The minimum direct gap, electron affinity and mean nearest-neighbour distance in this table belong to 11 films that contain sulfur and result from calculations with PBE+D3(BJ) in SIESTA.

```json
[
  {"crystal": "Ba2SO(11-20)", "crystal structure": "R-3m", "film": "8.3 Å", "minimum direct gap (eV)": 2.6, "electron affinity (eV)": 0.52, "mean nearest-neighbour distance (Å)": 2.6339},
  {"crystal": "Li2SO4(001)", "crystal structure": "P2_1/c", "film": "8.0 Å", "minimum direct gap (eV)": 5.9, "electron affinity (eV)": 1.28, "mean nearest-neighbour distance (Å)": 1.6233},
  {"crystal": "BaS2(001)", "crystal structure": "Cmcm", "film": "12.0 Å", "minimum direct gap (eV)": 1.5, "electron affinity (eV)": 2.92, "mean nearest-neighbour distance (Å)": 2.4861},
  {"crystal": "Zn2Cd2TeS3(11-20)", "crystal structure": "–", "film": "8 Å, Te at the surface", "minimum direct gap (eV)": 2.4, "electron affinity (eV)": 3.38, "mean nearest-neighbour distance (Å)": 2.4093},
  {"crystal": "CdZnS2(11-20)", "crystal structure": "–", "film": "8 Å, S at the surface", "minimum direct gap (eV)": 2.4, "electron affinity (eV)": 3.66, "mean nearest-neighbour distance (Å)": 2.3654},
  {"crystal": "CdHgS2(11-20)", "crystal structure": "P3m1", "film": "4.2 Å", "minimum direct gap (eV)": 2.2, "electron affinity (eV)": 3.84, "mean nearest-neighbour distance (Å)": 2.4964},
  {"crystal": "MgCdSeS(11-20)", "crystal structure": "P3m1", "film": "12.5 Å", "minimum direct gap (eV)": 2.3, "electron affinity (eV)": 3.92, "mean nearest-neighbour distance (Å)": 2.4886},
  {"crystal": "Cd2SeS(11-20)", "crystal structure": "P3m1", "film": "8.6 Å", "minimum direct gap (eV)": 1.9, "electron affinity (eV)": 4.19, "mean nearest-neighbour distance (Å)": 2.5500},
  {"crystal": "ZnHgSeS(11-20)", "crystal structure": "P3m1", "film": "8.3 Å", "minimum direct gap (eV)": 1.6, "electron affinity (eV)": 4.33, "mean nearest-neighbour distance (Å)": 2.4183},
  {"crystal": "In2CuPS2(100)", "crystal structure": "I-4m2", "film": "8.0 Å", "minimum direct gap (eV)": 0.4, "electron affinity (eV)": 4.40, "mean nearest-neighbour distance (Å)": 2.4166},
  {"crystal": "CdS(10-10)", "crystal structure": "wurtzite", "film": "14.3 Å", "minimum direct gap (eV)": 1.6, "electron affinity (eV)": 4.48, "mean nearest-neighbour distance (Å)": 2.5140}
]
```

The minimum direct gap goes up and down with no clear dependence on the mean nearest-neighbour distance. The mean nearest-neighbour distance ranges from 1.6233 Å for Li2SO4(001) up to 2.6339 Å for Ba2SO(11-20).